The table lists the electron affinity, band gap and ionisation energy of 9 films that contain arsenic, as calculated at the PBE level with GPAW 26.7.0. Prior to these calculations, the structures were relaxed with PBEsol.

| crystal | crystal structure | film | electron affinity (eV) | band gap (eV) | ionisation energy (eV) |
|---|---|---|---|---|---|
| B2SbAs(11-20) | R3m | 8.9 Å | 4.6 | 0.26 | 4.864 |
| BAs(110) | zinc blende | 6.8 Å | 4.8 | 0.43 | 5.232 |
| GaInAsP(010) | Cm | 6.1 Å | 4.6 | 0.44 | 5.054 |
| Ga2AsN(11-20) | R3m | 7.2 Å | 4.2 | 0.56 | 4.807 |
| Ga3SbAs2(010) | Imm2 | 18.5 Å | 4.0 | 0.56 | 4.529 |
| KMgAs(11-20) | P6_3mc | 4.5 Å | 1.9 | 0.97 | 2.833 |
| Ga2In2SbAsP2(11-20) | – | 8 Å, Sb at the surface | 3.7 | 1.31 | 5.011 |
| Al3Sb2As(11-20) | P3m1 | 4.2 Å | 3.5 | 1.60 | 5.104 |
| Al2In3As2P3(010) | Cm | 4.1 Å | 3.5 | 1.88 | 5.362 |

A tendency is observed for the band gap to be smaller where the electron affinity is larger. A departure from this tendency is seen for Al3Sb2As(11-20) and KMgAs(11-20). Although the electron affinity of Al3Sb2As(11-20) (3.5 eV) is larger than that of KMgAs(11-20) (1.9 eV), its band gap is larger, at 1.60 eV against 0.97 eV. Of all entries, BAs(110) has the largest electron affinity and KMgAs(11-20) the smallest, with 4.8 eV and 1.9 eV respectively.